# Worked example with films with (110) faces: density of states near the Fermi level, work function and mean nearest-neighbour distance

In this example, VASP and PBEsol were used to calculate the density of states near the Fermi level, work function and mean nearest-neighbour distance for 11 films with (110) faces, and the results are collected in the table below.

```
crystal          crystal structure                     film  DOS within 0.2 eV of the Fermi level (states/eV per atom)  work function (eV)  mean nearest-neighbour distance (Å)
Al2CoAg(110)                     –   8 Å, Al at the surface                                                        0.5               4.786                                 2.49
TaW(110)                         –   9 Å, Ta at the surface                                                        0.6               4.816                                 2.73
WAs(110)                    I4_1md                    3.5 Å                                                        1.1               4.542                                 2.49
Ti2AlGa(110)                  Pmmm                    4.6 Å                                                        1.6               4.398                                 2.71
Zr4CuAgPt2(110)                  –   9 Å, Ag at the surface                                                        0.9               3.848                                 2.77
VNi2(110)                     Immm                    8.1 Å                                                        1.2               4.987                                 2.41
PbBi(110)                   P4/mmm                    4.9 Å                                                        0.5               3.550                                 3.19
AlGaNi2(110)               Heusler                    8.1 Å                                                        0.5               4.814                                 2.43
MnCoNiPt(110)                 Pmm2                    6.4 Å                                                        1.1               5.021                                 2.46
Cu(110)                        fcc                   11.3 Å                                                        0.3               4.475                                 2.47
AlIn2Pd3(110)                    –  14 Å, Al at the surface                                                        0.4               4.834                                 2.70
```

Looking down the column, MnCoNiPt(110) has the largest work function in the table (5.021 eV), while PbBi(110) has the smallest (3.550 eV). One trend stands out: when the work function is larger, the mean nearest-neighbour distance is in most cases smaller.

Not every pair follows it. Compare TaW(110) and Cu(110): the work function of TaW(110) is 4.816 eV, that of Cu(110) is 4.475 eV, but for the mean nearest-neighbour distance we find 2.73 Å for TaW(110) and 2.47 Å for Cu(110), so the mean nearest-neighbour distance of TaW(110) is larger. Splitting the table into two groups helps. Those that contain nickel, 3 crystals in all, average 4.941 eV in work function, compared with 4.406 eV for the rest.